We calculate the density, lattice parameter c and mean nearest-neighbour distance of 7 crystals of space group Cmcm with SG4, using VASP 6.6.1, and collect the results in the table below. The calculations do not produce the mean atomic mass, which follows from the chemical formula.

| crystal | mean atomic mass (u) | density (g/cm³) | c (Å) | mean nearest-neighbour distance (Å) |
|---|---|---|---|---|
| AlGa | 48.4 | 4.5 | 4.86 | 2.6939 |
| AlAs | 51.0 | 4.7 | 5.23 | 2.6132 |
| AlSb | 74.4 | 5.5 | 5.21 | 2.8019 |
| BaAsF | 77.1 | 5.5 | 4.30 | 2.5780 |
| YBiSeO2 | 81.8 | 7.8 | 5.41 | 2.4426 |
| In | 114.8 | 7.5 | 5.29 | 3.2290 |
| Pt | 195.1 | 21.5 | 4.70 | 2.7167 |

The density and the mean atomic mass follow a common tendency, with a higher density generally going with a higher mean atomic mass. Compared with In, YBiSeO2 has a higher density (7.8 g/cm³ against 7.5 g/cm³) but a lower mean atomic mass (81.8 u against 114.8 u), contrary to the trend. In is less dense than YBiSeO2 despite its heavier atoms. The reason lies in the volume per atom, 25.56 Å³ for In against 17.50 Å³ for YBiSeO2, which more than offsets the extra mass because density equals mean atomic mass over volume per atom. The mean density is 4.9 g/cm³ among the 3 crystals that contain aluminium and 10.6 g/cm³ among the others.